Mean nearest-neighbour distance, net spin moment per atom and density of crystals of space group Amm2

We calculated mean nearest-neighbour distance, net spin moment per atom and density for 8 crystals of space group Amm2 with PBEsol, using VASP. The table gives the results. Mean atomic masses are taken from the formulas, not from the calculations.

```
crystal	mean nearest-neighbour distance (Å)	mean atomic mass (u)	net moment per atom (μB)	density (g/cm³)
NaHf2FeO6	2.014	53.2	0.50	6.572
VNi2Pd3Si3	2.381	63.5	0.13	8.152
Cr3Ga2Fe3	2.429	57.9	0.69	8.244
TaNb2Co3SiGe2	2.437	79.7	0.14	9.779
Ta2Co11NiMo2	2.454	78.8	0.16	11.562
Fe2NiCu4Pt	2.503	77.5	0.83	10.826
MnFeCo3Pd3	2.531	75.9	1.53	10.043
CoIr3Ru2	2.604	139.6	0.14	17.472
```

The density is highest for CoIr3Ru2, at 17.472 g/cm³, and lowest for NaHf2FeO6, at 6.572 g/cm³. The density and the mean nearest-neighbour distance largely follow each other: a higher density usually comes with a larger mean nearest-neighbour distance. Ta2Co11NiMo2 departs from this. Its density is higher than that of MnFeCo3Pd3 (11.562 g/cm³ against 10.043 g/cm³), yet its mean nearest-neighbour distance is smaller (2.454 Å against 2.531 Å). Averaged over the 4 crystals that contain cobalt, the density is 12.214 g/cm³. For the rest it is 8.448 g/cm³.

The calculations do not establish that these crystals can all be made. Some have never existed outside of paper.